Computed mean nearest-neighbour distance, density and minimum direct gap for crystals that contain selenium

For 12 crystals that contain selenium, the mean nearest-neighbour distance, density and minimum direct gap were calculated with TPSS using VASP 6.6.1 and are given below. Unlike the other columns, the mean atomic mass comes directly from the formula, not from the calculations.

```
crystal             mean atomic mass (u)  mean nearest-neighbour distance (Å)  density (g/cm³)  minimum direct gap (eV)
Tl3AsSe3 (R3m)                       132                                2.756             7.43                     0.57
Pb3SeS2 (I4/mmm)                     127                                2.981             7.67                     0.40
Pb6SeS5 (C2/m)                       124                                2.976             7.57                     0.43
CdPbSe2 (R-3m)                       119                                2.928             7.55                     0.84
BaSe (rock salt)                     108                                3.325             4.89                     2.31
ZnCd5Se6 (R3)                         92                                2.594             5.35                     0.83
Sr2Au2SeSF2 (P4mm)                    90                                2.624             7.68                     0.42
Cd2SeS (P3m1)                         84                                2.601             4.99                     0.90
SrSe (rock salt)                      83                                3.145             4.45                     2.89
Mg2AlAgSe4 (I-42m)                    62                                2.487             4.00                     2.01
SiSe2 (C222_1)                        62                                2.302             3.48                     2.10
Mg3SeS2 (I4/mmm)                      36                                2.597             3.19                     3.04
```

With 7.68 g/cm³, Sr2Au2SeSF2 shows the highest density. Mg3SeS2 shows the lowest, with 3.19 g/cm³. Crystals with a larger minimum direct gap tend to have a lower density.

Compared with Mg2AlAgSe4, BaSe has a larger minimum direct gap, 2.31 eV against 2.01 eV, and nevertheless a higher density, 4.89 g/cm³ against 4.00 g/cm³. A further exception is SrSe: its minimum direct gap is larger than that of SiSe2 (2.89 eV against 2.10 eV), yet its density is higher (4.45 g/cm³ against 3.48 g/cm³). A nearly equal minimum direct gap does not imply a similar density: CdPbSe2 and ZnCd5Se6 show 0.84 eV and 0.83 eV, but 7.55 g/cm³ and 5.35 g/cm³.